# Crystals that contain tellurium: maximum atomic spin moment, volume per atom and degree of spin polarisation near the Fermi level

This table gives calculated values of maximum atomic spin moment, volume per atom and degree of spin polarisation near the Fermi level for 11 crystals that contain tellurium. The calculations were done with r2SCAN+rVV10 in VASP. The mean atomic mass is fixed by the formula alone, so it does not depend on the calculations.

| crystal | structure | max. spin moment of an atom (μB) | volume per atom (Å³) | mean atomic mass (u) | degree of spin polarisation (%) |
|---|---|---|---|---|---|
| MnTeS | P-6m2 | 3.75 | 22.2 | 71.53 | 83.9 |
| Cr2SbTe | P-6m2 | 3.65 | 22.0 | 88.34 | 91.8 |
| MnTe2 | P6_3mc | 3.65 | 26.8 | 103.38 | 65.0 |
| Cr2TeI2O | Pmm2 | 3.50 | 25.5 | 83.57 | 84.0 |
| Ga2Fe2Te5 | P-3m1 | 3.29 | 27.4 | 98.79 | 62.6 |
| LaFeTe3 | cubic perovskite | 3.00 | 28.6 | 115.51 | 64.0 |
| FeBiTe3 | cubic perovskite | 2.79 | 27.5 | 129.53 | 43.0 |
| VPt2Te6 | C2/m | 2.02 | 25.8 | 134.08 | 18.9 |
| VTe2 | CdI2 type | 1.60 | 26.0 | 102.05 | 73.8 |
| VTe2 | P6_3mc | 1.59 | 26.4 | 102.05 | 75.0 |
| ReMoTe4 | P-6m2 | 1.00 | 26.0 | 132.09 | 74.4 |

- Broadly speaking, where the mean atomic mass is higher, the maximum atomic spin moment is smaller.
- Not every pair follows this. The maximum atomic spin moment of FeBiTe3 (2.79 μB) is larger than that of VTe2 (P6_3mc) (1.59 μB), even though FeBiTe3 has a higher mean atomic mass, 129.53 u against 102.05 u.
- The same thing happens with MnTe2 and Ga2Fe2Te5. Although MnTe2 has a higher mean atomic mass than Ga2Fe2Te5 (103.38 u versus 98.79 u), its maximum atomic spin moment is larger (3.65 μB versus 3.29 μB).